For 13 crystals of two elements I ran r2SCAN calculations in VASP 6.6.1. The table shows the resulting density of states near the Fermi level and Fermi velocity. For the structures I used PBEsol relaxations done in advance, with a different method from the one used here. The mean atomic mass column comes straight from the chemical formula, not from the calculations.

| crystal | DOS within 0.2 eV of the Fermi level (states/eV per atom) | mean Fermi velocity (×10⁵ m/s) | mean atomic mass (u) |
|---|---|---|---|
| TiCo (WC type) | 1.3 | 2.342 | 53 |
| PdPt (R-3m) | 1.7 | 3.651 | 151 |
| CrN (NiAs type) | 0.7 | 3.872 | 33 |
| ZrTa2 (I4/mmm) | 1.2 | 4.001 | 151 |
| Cu3Rh (Cmmm) | 0.7 | 4.090 | 73 |
| CoRh (R-3m) | 1.0 | 4.235 | 81 |
| CuIr (P3m1) | 0.8 | 4.287 | 128 |
| HfTa (Cmmm) | 1.5 | 4.360 | 180 |
| Ta2Cu (P4/mmm) | 0.6 | 4.950 | 142 |
| TaAl2 (I4/mmm) | 0.6 | 5.301 | 78 |
| MnSi (zinc blende) | 0.5 | 5.773 | 42 |
| LaHg2 (P6/mmm) | 0.7 | 5.775 | 180 |
| TaW2 (Fmmm) | 0.4 | 7.874 | 183 |

TaW2 has the highest Fermi velocity in the table at 7.874 ×10⁵ m/s, and TiCo has the lowest Fermi velocity at 2.342 ×10⁵ m/s. The density of states near the Fermi level and the Fermi velocity run against each other fairly well: a higher density of states near the Fermi level mostly means a lower Fermi velocity, with some exceptions. It doesn't hold for every pair. For HfTa I get a density of states near the Fermi level of 1.5 states/eV per atom and a Fermi velocity of 4.360 ×10⁵ m/s, for CrN a density of states near the Fermi level of 0.7 states/eV per atom and a Fermi velocity of 3.872 ×10⁵ m/s, so HfTa has the higher density of states near the Fermi level but its Fermi velocity is higher. A further case is LaHg2 against Ta2Cu. Although LaHg2 has the higher density of states near the Fermi level (0.7 states/eV per atom vs. 0.6 states/eV per atom), the Fermi velocity of LaHg2 is higher than that of Ta2Cu, 5.775 ×10⁵ m/s vs. 4.950 ×10⁵ m/s.